Calculations with PET-OMat-S+D3(BJ) in UPET 0.3.1 supplied the mean nearest-neighbour distance, Young's modulus and bulk modulus of the 7 crystals that contain bismuth shown in the table.

| crystal | structure | mean nearest-neighbour distance (Å) | Young's modulus (GPa) | bulk modulus (GPa) |
|---|---|---|---|---|
| Bi4Sb4TeSe5S6 | Pm | 2.792 | 44 | 32.5 |
| Bi4Sb3AsTe6Se6 | Pm | 2.932 | 47 | 35.1 |
| Bi6Te3Se4S2 | Cm | 2.903 | 46 | 36.4 |
| Ag2BiAsS4 | C2/m | 2.663 | 65 | 73.4 |
| Ag2BiPS4 | C2/m | 2.599 | 61 | 73.5 |
| Lu3NiPt2Bi3 | Imm2 | 2.772 | 132 | 102.2 |
| TaNbBi2 | C2 | 2.850 | 111 | 126.9 |

TaNbBi2 shows the highest bulk modulus in the table (126.9 GPa), while Bi4Sb4TeSe5S6 shows the lowest bulk modulus (32.5 GPa). Where the bulk modulus is higher, the Young's modulus is usually higher too. Take Bi6Te3Se4S2 and Bi4Sb3AsTe6Se6. The bulk modulus of Bi6Te3Se4S2 is higher, 36.4 GPa against 35.1 GPa, but its Young's modulus, 46 GPa, is lower than that of Bi4Sb3AsTe6Se6, 47 GPa. Of the entries, 3 contain selenium. Their bulk modulus averages 34.7 GPa, against 94.0 GPa for the others.